## Band gap, ionisation energy and electron affinity for films with (11-20) faces

I calculated the band gap, ionisation energy and electron affinity for 15 films with (11-20) faces with PBEsol, using VASP, and list the results below.

| crystal | crystal structure | film | band gap (eV) | ionisation energy (eV) | electron affinity (eV) |
|---|---|---|---|---|---|
| GaInO3(11-20) | R3c | 5.3 Å | 1.4 | 6.79 | 5.40 |
| MgCdSe2(11-20) | P3m1 | 6.4 Å | 2.2 | 5.95 | 3.78 |
| Zn3BeSeS3(11-20) | R3m | 9.4 Å | 2.4 | 5.89 | 3.49 |
| Zn2Cd2SeS3(11-20) | R3m | 6.0 Å | 1.9 | 5.83 | 3.95 |
| MgZnO2(11-20) | P3m1 | 9.8 Å | 2.1 | 5.76 | 3.71 |
| MgZn2O3(11-20) | P3m1 | 8.1 Å | 1.7 | 5.66 | 3.99 |
| Ge(11-20) | P6_3/mmc | 4.0 Å, H-capped | 2.7 | 5.40 | 2.72 |
| AlGa2AsP2(11-20) | P3m1 | 5.9 Å | 0.3 | 5.38 | 5.09 |
| InAgSe2(11-20) | P3m1 | 6.4 Å | 0.8 | 5.35 | 4.58 |
| AlBSbAs(11-20) | R3m | 3.8 Å | 1.2 | 5.31 | 4.07 |
| AlGa3As2P2(11-20) | R3m | 5.9 Å | 0.2 | 5.29 | 5.06 |
| AgBiS2(11-20) | R-3m | 6.2 Å | 0.7 | 5.20 | 4.49 |
| Si2Ge5C(11-20) | P3m1 | 3.8 Å | 0.6 | 4.95 | 4.33 |
| HgGeS(11-20) | – | 9 Å, Ge at the surface | 0.5 | 4.88 | 4.37 |
| YH2Cl(11-20) | P6/mmm | 15.2 Å | 0.7 | 4.48 | 3.76 |

I see a general tendency for the electron affinity to decrease as the band gap increases. GaInO3(11-20) and Si2Ge5C(11-20) go against this: GaInO3(11-20) has the larger band gap of the two (1.4 eV against 0.6 eV), yet its electron affinity is larger (5.40 eV against 4.33 eV). The band gap ranges from 0.2 eV for AlGa3As2P2(11-20) to 2.7 eV for Ge(11-20). I find a mean band gap of 2.0 eV for the 4 crystals that contain zinc and of 1.0 eV for the remainder.